The volume per atom and density in this table belong to 10 crystals that contain magnesium and result from calculations with PBE in the unnamed code. The mean atomic mass is not a result of the calculations. It follows directly from the formula.

| crystal | volume per atom (Å³) | density (g/cm³) | mean atomic mass (u) |
|---|---|---|---|
| MgH2 (Pbcn) | 10.07 | 1.447 | 8.8 |
| MgBe2F4 (Cmme) | 13.67 | 2.053 | 16.9 |
| Mg3O (P4/mmm) | 17.47 | 2.113 | 22.2 |
| MgSi3N2 (Fmmm) | 17.97 | 2.103 | 22.8 |
| MgSc2C2 (P6/mmm) | 16.89 | 2.719 | 27.6 |
| RbMgH2 (P6_3/mmc) | 19.92 | 2.330 | 27.9 |
| MgGe (rock salt) | 21.96 | 3.665 | 48.5 |
| MgCd5S6 (P-4m2) | 25.51 | 4.224 | 64.9 |
| Mg3Cd2Se5 (I4/mmm) | 22.09 | 5.206 | 69.3 |
| Mg3BeTe4 (P-43m) | 31.27 | 3.932 | 74.0 |

- You can see a tendency for the volume per atom to be larger where the mean atomic mass is higher.
- MgSc2C2 and Mg3O go against the tendency. The mean atomic mass of MgSc2C2 is higher (27.6 u, compared with 22.2 u), and still its volume per atom is smaller: 16.89 Å³ compared with 17.47 Å³.
- Of all entries, Mg3BeTe4 shows the largest volume per atom (31.27 Å³) and MgH2 the smallest (10.07 Å³).